# Crystals of three elements, calculated volume per atom, effective electron mass and minimum direct gap

Listed here are 8 crystals of three elements and their volume per atom, effective electron mass and minimum direct gap, each value calculated by SIESTA with RPBE.

```
crystal                    volume per atom (Å³)  electron mass (mₑ)  minimum direct gap (eV)
Ba2Br2O (Cmmm)                           33.034                 0.7                     3.29
PbZrO3 (cubic perovskite)                14.958                 0.3                     2.49
KZnF3 (cubic perovskite)                 14.934                 0.4                     5.16
NaTaO3 (R-3)                             13.812                 2.2                     4.67
ScAlO3 (C2/m)                            11.719                 1.5                     4.26
Al6InSb7 (R3m)                           32.004                 0.1                     0.66
Ba2I2O (Cmmm)                            37.896                 0.7                     2.93
Na3Li3P2 (P3m1)                          20.436                 0.2                     1.01
```

Minimum direct gap tends to be larger where effective electron mass is larger. ScAlO3 and KZnF3 go against this: ScAlO3 has the larger effective electron mass (1.5 mₑ against 0.4 mₑ) but the smaller minimum direct gap (4.26 eV against 5.16 eV). The minimum direct gap of KZnF3, 5.16 eV, is the largest in the table. That of Al6InSb7, 0.66 eV, is the smallest. Volumes from RPBE are usually slightly too large, which makes densities slightly too low.